### Defect formation energy and density of states near the Fermi level in carbon interstitials in crystals that contain yttrium

This table covers 7 carbon interstitials in crystals that contain yttrium. For each, it gives the defect formation energy and density of states near the Fermi level. We calculated them with PBEsol in VASP 6.6.1.

| crystal | crystal structure | defect | defect formation energy (eV) | DOS within 0.4 eV of the Fermi level (states/eV per atom) |
|---|---|---|---|---|
| Y | hcp | C interstitial, cell of 37 atoms | −0.5 | 1.6 |
| YSi2 | P6/mmm | C interstitial, cell of 25 atoms | 1.7 | 0.5 |
| Y2AlGaNi8 | Cmmm | C interstitial, cell of 37 atoms | 1.7 | 0.6 |
| YCdPt | I4mm | C interstitial, cell of 28 atoms | 2.0 | 0.3 |
| YC6 | P6_3/mmc | C interstitial, cell of 43 atoms | 2.6 | 0.2 |
| YNbSi4 | Amm2 | C interstitial, cell of 31 atoms | 2.7 | 0.4 |
| Y2BiO2 | I4/mmm | C interstitial, −0.75% biaxial strain in the (001) plane, cell of 26 atoms | 3.7 | 0.2 |

The defect formation energy tends to fall as the density of states near the Fermi level rises. When the density of states near the Fermi level is higher, the defect formation energy is mostly lower. The C interstitial in YNbSi4 and the C interstitial in YCdPt break the pattern. The density of states near the Fermi level is 0.4 states/eV per atom for the C interstitial in YNbSi4 and 0.3 states/eV per atom for the C interstitial in YCdPt. The defect formation energy is 2.7 eV for the C interstitial in YNbSi4 and 2.0 eV for the C interstitial in YCdPt, so that of the C interstitial in YNbSi4 is higher. Of all crystals here, the C interstitial in Y2BiO2 has the highest defect formation energy, with 3.7 eV. At the other end is the C interstitial in Y, with −0.5 eV. All defects are neutral, and their energies refer to exchange of atoms with the pure elements.